**Calculated ionisation energy, surface energy and minimum direct gap of films that contain hydrogen**

I calculated the ionisation energy, surface energy and minimum direct gap of 11 films that contain hydrogen with PBE, using Quantum ESPRESSO, and put the results in the table below.

| crystal | crystal structure | film | ionisation energy (eV) | surface energy (J/m²) | minimum direct gap (eV) |
|---|---|---|---|---|---|
| LaH3(110) | Fm-3m | 7.9 Å | 2.96 | 0.68 | 1.083 |
| Cs2HF(11-20) | R-3m | 4.4 Å | 3.12 | 0.15 | 2.402 |
| CsRbH2(11-20) | R-3m | 4.4 Å | 3.21 | 0.17 | 2.331 |
| RbH(001) | rock salt | 6.0 Å | 3.51 | 0.11 | 3.216 |
| Rb5H4Cl(001) | I4/mmm | 6.2 Å | 3.62 | 0.10 | 2.782 |
| SrH2(111) | fluorite | 16.9 Å | 4.01 | 0.30 | 2.786 |
| NaH(001) | rock salt | 7.2 Å | 4.17 | 0.20 | 4.291 |
| CaHF(110) | half-Heusler | 7.7 Å | 4.96 | 0.53 | 4.189 |
| CaMgH4(100) | P2_1/m | 5.8 Å | 5.70 | 0.71 | 3.242 |
| MgH2(100) | rutile | 11.3 Å | 6.08 | 0.54 | 3.591 |
| LiHF2(11-20) | R-3m | 7.6 Å | 8.64 | 0.26 | 7.332 |

In general, the ionisation energy and the minimum direct gap go up together here. Where the ionisation energy is higher, the minimum direct gap tends to be larger too. One case that doesn't fit is CaMgH4(100) compared with NaH(001). The ionisation energy of CaMgH4(100) is 5.70 eV and that of NaH(001) is 4.17 eV, but the minimum direct gap of CaMgH4(100) (3.242 eV) is smaller than the 4.291 eV of NaH(001). I get a mean minimum direct gap of 4.641 eV for the 3 crystals that contain fluorine and 2.915 eV for all others. The minimum direct gap ranges from 1.083 eV for LaH3(110) up to 7.332 eV for LiHF2(11-20).